# Crystals that contain boron: densities

Calculated here with PBE in VASP: densities of 15 crystals that contain boron, one row per crystal. The mean atomic mass is not a calculated result but follows directly from the formula.

```
crystal      structure  mean atomic mass (u)  density (g/cm³)
PrB        zinc blende                  75.9             5.52
BTe          rock salt                  69.2             6.96
HfBO          P6_3/mmc                  68.4             6.61
BAs2               R3m                  53.6             5.00
Be2Ag2BAs       P4/mmm                  53.2             5.30
Ru3B5            P-6m2                  44.7             7.96
GaB3            P4/mmm                  25.5             4.80
AlB2P3            P4mm                  23.6             2.66
TiBH            P6/mmm                  19.9             4.22
Si3B2C2         P4/mmm                  18.6             2.21
Si3B4            Pm-3m                  18.2             2.97
B3P              Pm-3m                  15.9             1.42
B3C                 P1                  11.1             2.27
BeB                 Pm                   9.9             2.14
LiBH4           P4/mmm                   3.6             0.92
```

As a rule, though with exceptions, the density is higher in crystals whose mean atomic mass is higher. Not every pair follows the tendency. The mean atomic mass of PrB is higher than that of Ru3B5 (75.9 u versus 44.7 u), while its density of 5.52 g/cm³ is lower than the 7.96 g/cm³ of Ru3B5. Volume per atom explains it. At 22.8 Å³ for PrB against 9.3 Å³ for Ru3B5, the extra room outweighs the heavier atoms of PrB, leaving it less dense. Volumes from PBE tend to be slightly larger than measured ones, which makes the densities slightly too low.